Calculated surface energy, density of states near the Fermi level and band gap of films with (11-20) faces

We collect here the surface energy, density of states near the Fermi level and band gap of 17 films with (11-20) faces. PBEsol calculations in VASP provide every value.

<table>
<tr><th>crystal</th><th>crystal structure</th><th>film</th><th>surface energy (J/m²)</th><th>DOS within 0.2 eV of the Fermi level (states/eV per atom)</th><th>band gap (eV)</th></tr>
<tr><td>CdGeAsP(11-20)</td><td>R3m</td><td>6.2 Å</td><td>0.5</td><td>0.321</td><td>0.000</td></tr>
<tr><td>InAgSn(11-20)</td><td>P3m1</td><td>3.5 Å</td><td>0.6</td><td>0.820</td><td>0.000</td></tr>
<tr><td>TiSnSe(11-20)</td><td>P3m1</td><td>5.0 Å</td><td>0.8</td><td>0.948</td><td>0.000</td></tr>
<tr><td>Si4C(11-20)</td><td>R3m</td><td>5.2 Å</td><td>1.0</td><td>0.158</td><td>0.000</td></tr>
<tr><td>Lu2BiP(11-20)</td><td>R-3m</td><td>6.0 Å</td><td>1.3</td><td>0.563</td><td>0.000</td></tr>
<tr><td>MnCoSn(11-20)</td><td>P6_3/mmc</td><td>6.4 Å</td><td>1.6</td><td>0.959</td><td>0.000</td></tr>
<tr><td>Al3CoCu(11-20)</td><td>P3m1</td><td>4.0 Å</td><td>1.8</td><td>0.796</td><td>0.000</td></tr>
<tr><td>Al2Co(11-20)</td><td>P-3m1</td><td>4.1 Å</td><td>1.8</td><td>0.893</td><td>0.000</td></tr>
<tr><td>HfTi2(11-20)</td><td>P-6m2</td><td>7.0 Å</td><td>2.2</td><td>1.850</td><td>0.000</td></tr>
<tr><td>Co2Ni2Pt(11-20)</td><td>R3m</td><td>5.1 Å</td><td>2.4</td><td>1.364</td><td>0.000</td></tr>
<tr><td>CoRh(11-20)</td><td>R-3m</td><td>3.9 Å</td><td>2.7</td><td>1.811</td><td>0.000</td></tr>
<tr><td>NiPtRu2(11-20)</td><td>P3m1</td><td>6.7 Å</td><td>3.0</td><td>1.516</td><td>0.000</td></tr>
<tr><td>RhRu(11-20)</td><td>R-3m</td><td>8.0 Å</td><td>3.1</td><td>1.441</td><td>0.000</td></tr>
<tr><td>NbN(11-20)</td><td>WC type</td><td>13.2 Å</td><td>3.2</td><td>0.389</td><td>0.000</td></tr>
<tr><td>TaVN2(11-20)</td><td>P-6m2</td><td>7.1 Å</td><td>3.3</td><td>0.414</td><td>0.000</td></tr>
<tr><td>TiTaWC3(11-20)</td><td>P3m1</td><td>9.2 Å</td><td>3.3</td><td>0.388</td><td>0.000</td></tr>
<tr><td>ZrNbC2(11-20)</td><td>R-3m</td><td>4.8 Å</td><td>3.5</td><td>0.541</td><td>0.000</td></tr>
</table>

The surface energy ranges from 0.5 J/m² for CdGeAsP(11-20) to 3.5 J/m² for ZrNbC2(11-20). Knowing the density of states near the Fermi level of a crystal here tells little about its surface energy. Averaged over the 3 crystals that contain tin, the surface energy comes to 1.0 J/m², compared with 2.4 J/m² for the rest.